This table gives calculated values of the refractive index, density, linear thermal expansion coefficient at 300 K and Poisson's ratio for 12 crystals of two elements. All values come from PBEsol calculations run in Quantum ESPRESSO 7.5.

```
crystal            long-wavelength refractive index  density (g/cm³)  linear thermal expansion at 300 K (×10⁻⁶/K)  Poisson's ratio
MgS (rock salt)                               2.353             2.69                                           15           0.2157
GeC (zinc blende)                             2.820             5.91                                            3           0.1785
SrH2 (Pnma)                                   2.079             3.48                                           15           0.2362
BeO (wurtzite)                                1.765             3.02                                            4           0.2150
BAs (zinc blende)                             3.142             5.21                                            4           0.1514
BaO2 (I4/mmm)                                 1.914             5.75                                           27           0.2879
AlN (rock salt)                               2.279             4.10                                            7           0.1591
CsBr (rock salt)                              1.630             3.81                                           38           0.3040
CaF2 (fluorite)                               1.522             3.26                                           19           0.2910
RbF (rock salt)                               1.463             3.93                                           35           0.2864
HfO2 (P2_1/c)                                 2.188            10.21                                            5           0.2803
La2O3 (P-3m1)                                 2.203             6.76                                           13           0.3416
```

As a tendency, a crystal with a larger linear thermal expansion coefficient at 300 K also has a higher Poisson's ratio. RbF and La2O3 go against this tendency. The linear thermal expansion coefficient at 300 K is 35 ×10⁻⁶/K for RbF and 13 ×10⁻⁶/K for La2O3, so it is larger for RbF, but the Poisson's ratio of RbF is lower: 0.2864 compared with 0.3416. Likewise, MgS has a larger linear thermal expansion coefficient at 300 K than HfO2 (15 ×10⁻⁶/K and 5 ×10⁻⁶/K), although the Poisson's ratio of MgS, 0.2157, is lower than the 0.2803 found for HfO2.